For each of 8 films that contain sulfur, the table shows the work function and density of states near the Fermi level. These figures were computed with PBEsol, using SIESTA 5.4.2. Before these calculations, the structures had been relaxed with r2SCAN.

\begin{tabular}{lrrrr}
\hline
crystal & crystal structure & film & work function (eV) & DOS within 0.2 eV of the Fermi level (states/eV per atom) \\
\hline
Sc6As2S(010) & C2/m & 3.7 Å & 2.063 & 1.4 \\
NbS(11-20) & NiAs type & 9.8 Å & 3.867 & 0.8 \\
V5S4(101) & I4/m & 8.8 Å & 3.408 & 0.8 \\
TlNi2S2(101) & I4/mmm & 3.6 Å & 4.401 & 0.7 \\
Pd4S(100) & P-42\_1c & 7.7 Å & 4.944 & 0.7 \\
NiS(11-20) & R3m & 14.1 Å & 5.295 & 0.4 \\
NaCu4S4(11-20) & P-3m1 & 7.5 Å & 4.901 & 0.4 \\
Cu2GeS3(010) & Imm2 & 11.0 Å & 4.754 & 0.1 \\
\hline
\end{tabular}

NiS(11-20) has the largest work function in the table, 5.295 eV. The smallest work function belongs to Sc6As2S(010), at 2.063 eV. Where the work function is larger, the density of states near the Fermi level is mostly lower. Pd4S(100) and Cu2GeS3(010) go against this. Although Pd4S(100) has the larger work function of the two (4.944 eV and 4.754 eV), its density of states near the Fermi level of 0.7 states/eV per atom is higher than the 0.1 states/eV per atom of Cu2GeS3(010).